This section turns to 10 crystals of space group I-4m2 that contain arsenic, whose lattice parameter a and band gap were computed with PBEsol+D3(BJ) as implemented in SIESTA and are listed in the table that follows. Measured band gaps are, as a rule, larger than those calculated with PBEsol+D3(BJ).

| crystal | a (Å) | band gap (eV) |
|---|---|---|
| In3Sb2As | 4.4935 | 0.000 |
| Al3Sb2As | 4.2287 | 0.988 |
| In5As2P3 | 4.2058 | 0.345 |
| Al4GaSb2As3 | 4.1437 | 0.734 |
| AlGa2SbAs2 | 4.1155 | 0.422 |
| Al3Ga2As5 | 4.0072 | 1.264 |
| AlGa2As2P | 3.9449 | 1.450 |
| Al5As2P3 | 3.9157 | 1.274 |
| Ga5As2P3 | 3.9009 | 1.295 |
| Al2BAs3 | 3.7531 | 0.807 |

On the whole, crystals with a larger band gap tend to have a smaller lattice parameter a, although the tendency is not without exceptions. The comparison between Al3Sb2As and AlGa2SbAs2 does not fit this picture. The band gap of Al3Sb2As is 0.988 eV, larger than the 0.422 eV of AlGa2SbAs2, but the lattice parameter a of Al3Sb2As is larger, at 4.2287 Å compared with 4.1155 Å. Likewise, AlGa2As2P has a larger band gap than Al2BAs3, with 1.450 eV as opposed to 0.807 eV, but its lattice parameter a is larger: 3.9449 Å for AlGa2As2P and 3.7531 Å for Al2BAs3. No uniform trend in the lattice parameter a is found along Al5As2P3 3.9157 Å, Ga5As2P3 3.9009 Å, In5As2P3 4.2058 Å, even though only one element is exchanged for the next one down its group.